The table lists the volume per atom, density and band gap of 18 crystals with the half-Heusler structure, calculated with rev-vdW-DF2 in CP2K. Mean atomic masses are derived from the formulae and do not result from the calculations.

| crystal | volume per atom (Å³) | density (g/cm³) | mean atomic mass (u) | band gap (eV) |
|---|---|---|---|---|
| LiMgP | 18.0 | 1.917 | 21 | 1.537 |
| LiAlC | 9.9 | 2.580 | 15 | 1.130 |
| TiPtGe | 17.9 | 9.782 | 105 | 0.935 |
| TiNiSi | 14.3 | 5.220 | 45 | 0.787 |
| HfPdSi | 18.5 | 9.377 | 104 | 0.732 |
| TiPdGe | 17.6 | 7.140 | 76 | 0.708 |
| ScPtSb | 21.7 | 9.211 | 121 | 0.617 |
| TiNiSn | 17.6 | 7.080 | 75 | 0.477 |
| ScNiSb | 19.0 | 6.562 | 75 | 0.274 |
| ScAuSn | 22.9 | 8.730 | 120 | 0.210 |
| LiCdAs | 21.3 | 5.041 | 65 | 0.000 |
| AlCuIr | 15.4 | 10.193 | 94 | 0.000 |
| LuPdBi | 24.5 | 11.077 | 163 | 0.000 |
| PdPtSi | 15.6 | 11.692 | 110 | 0.000 |
| AlCuRu | 15.2 | 6.958 | 64 | 0.000 |
| LuPtBi | 24.7 | 12.978 | 193 | 0.000 |
| NbRuSi | 17.2 | 7.131 | 74 | 0.000 |
| LiAuSb | 22.4 | 8.032 | 109 | 0.000 |

The volume per atom ranges from 9.9 Å³ for LiAlC to 24.7 Å³ for LuPtBi. The data show a general trend of mean atomic mass rising with volume per atom.

For LiCdAs and PdPtSi the trend does not hold: LiCdAs has the larger volume per atom (21.3 Å³, 15.6 Å³ for PdPtSi), and its mean atomic mass of 65 u is lower than the 110 u of PdPtSi. Averaged over the 3 crystals that contain aluminium, the volume per atom is 13.5 Å³. The other crystals average 19.5 Å³.